## Mean nearest-neighbour distance, formation energy and effective hole mass for a set of crystals that contain cadmium

The table lists the mean nearest-neighbour distance, formation energy and effective hole mass of 7 crystals that contain cadmium, calculated with PBE in GPAW 26.7.0. The mean atomic mass needs no calculation of the crystal. The formula gives it.

| crystal | mean nearest-neighbour distance (Å) | formation energy (eV/atom) | mean atomic mass (u) | hole mass (mₑ) |
|---|---|---|---|---|
| Zn3CdTe4 (Amm2) | 2.693 | -0.45 | 102.37 | 0.171 |
| InCd2SbS4Br2 (Cm) | 2.609 | -0.59 | 74.94 | 0.776 |
| Cd8Te6SeS (Pmm2) | 2.743 | -0.49 | 110.99 | 0.217 |
| MgCdGe2P4 (I-4) | 2.414 | -0.23 | 50.73 | 0.234 |
| ZnBe2Cd4HgSe8 (Cm) | 2.442 | -0.56 | 85.34 | 0.229 |
| MgZn2CdTe4 (Pm) | 2.715 | -0.55 | 97.23 | 0.253 |
| Mg3CdSe2S2 (P3m1) | 2.516 | -1.16 | 50.92 | 0.572 |

Crystals with a larger effective hole mass mostly have a lower formation energy. Compare MgCdGe2P4 and Cd8Te6SeS: MgCdGe2P4 has the larger effective hole mass (0.234 mₑ, 0.217 mₑ), but the higher formation energy (-0.23 eV/atom, -0.49 eV/atom). Split the table: 3 crystals contain sulfur, with a mean effective hole mass of 0.522 mₑ. The others average 0.222 mₑ. Of these, InCd2SbS4Br2 has the largest effective hole mass (0.776 mₑ) and Zn3CdTe4 the smallest effective hole mass (0.171 mₑ).